Crystals of four elements, with calculated longitudinal speed of sound, volume per atom and Debye temperature

Calculated data: longitudinal speed of sound, volume per atom and Debye temperature of 10 crystals of four elements. Method: LDA. Program: CP2K.

| crystal | structure | longitudinal speed of sound (km/s) | volume per atom (Å³) | elastic Debye temperature (K) |
|---|---|---|---|---|
| TiCd2SnO6 | R3 | 5.84 | 12.1 | 399 |
| Rb2BiAsO6 | Fm-3m | 5.15 | 13.6 | 467 |
| AlGaIn2S6 | R3 | 5.58 | 19.3 | 342 |
| Ca6PbBiN2 | Fm-3m | 4.87 | 22.2 | 352 |
| Cd4TeSe2S | Pmmm | 4.09 | 22.5 | 257 |
| ZnCdSeS | Pmm2 | 4.38 | 22.9 | 252 |
| GeSnSeS | P3m1 | 3.19 | 23.5 | 203 |
| Al2GaSb2As | Cm | 4.83 | 26.1 | 309 |
| SbAsTe2Se | R3m | 3.48 | 27.4 | 224 |
| AlGa2In3Sb6 | P31m | 3.89 | 30.8 | 228 |

For volume per atom, the top value is 30.8 Å³, for AlGa2In3Sb6. The bottom value is 12.1 Å³, for TiCd2SnO6. There is a tendency here. Crystals with a larger volume per atom usually have a lower longitudinal speed of sound. Compare Al2GaSb2As with Cd4TeSe2S. Al2GaSb2As has the larger volume per atom (26.1 Å³ against 22.5 Å³), but its longitudinal speed of sound is higher (4.83 km/s against 4.09 km/s). A further case runs against the trend. AlGa2In3Sb6 has a larger volume per atom than GeSnSeS (30.8 Å³ and 23.5 Å³). Even so, the longitudinal speed of sound of AlGa2In3Sb6 is higher than that of GeSnSeS (3.89 km/s and 3.19 km/s). Split the table by whether the crystals contain antimony. The 3 that do have a mean volume per atom of 28.1 Å³. The others average 19.4 Å³.